## Crystals that contain selenium, density, elastic constant C12 and formation energy

I calculated the density, elastic constant C12 and formation energy of 11 crystals that contain selenium with PBE+D3(BJ) in VASP, and the table below lists the results. The mean atomic mass is fixed by the formula, so it is not part of the calculated results.

| crystal | structure | density (g/cm³) | C12 (GPa) | formation energy (eV/atom) | mean atomic mass (u) |
|---|---|---|---|---|---|
| ZrHf3Se8 | P-3m1 | 7.2 | 23.79 | −1.3373 | 104.9 |
| Hf3Se2S4 | P-3m1 | 6.8 | 23.34 | −1.5749 | 91.3 |
| Sb4Te5Se | R-3m | 6.5 | 19.91 | −0.1581 | 120.4 |
| Zr3HfSe8 | P-3m1 | 6.2 | 23.03 | −1.3398 | 90.3 |
| Sb2Se3 | R-3m | 6.1 | 25.16 | −0.2745 | 96.1 |
| ZrSnSe4 | P-3m1 | 5.8 | 26.21 | −0.8526 | 87.6 |
| In2Se2S | P-3m1 | 5.7 | 34.28 | −0.5166 | 83.9 |
| SnSeS | R3m | 5.6 | 43.55 | −0.2030 | 76.6 |
| ZrHfSeS3 | P3m1 | 5.5 | 26.45 | −1.5898 | 74.1 |
| SnSeS | P3m1 | 5.3 | 30.75 | −0.4359 | 76.6 |
| In2SeS | P6_3mc | 5.1 | 22.11 | −0.5246 | 85.2 |

I get the lowest elastic constant C12 for Sb4Te5Se (19.91 GPa) and the highest elastic constant C12 for SnSeS (R3m) (43.55 GPa). On the whole the elastic constant C12 falls as the mean atomic mass rises, with some exceptions. Sb2Se3 and In2SeS do not fit the trend: mean atomic mass 96.1 u against 85.2 u, yet elastic constant C12 25.16 GPa against 22.11 GPa, so the elastic constant C12 of Sb2Se3 is higher.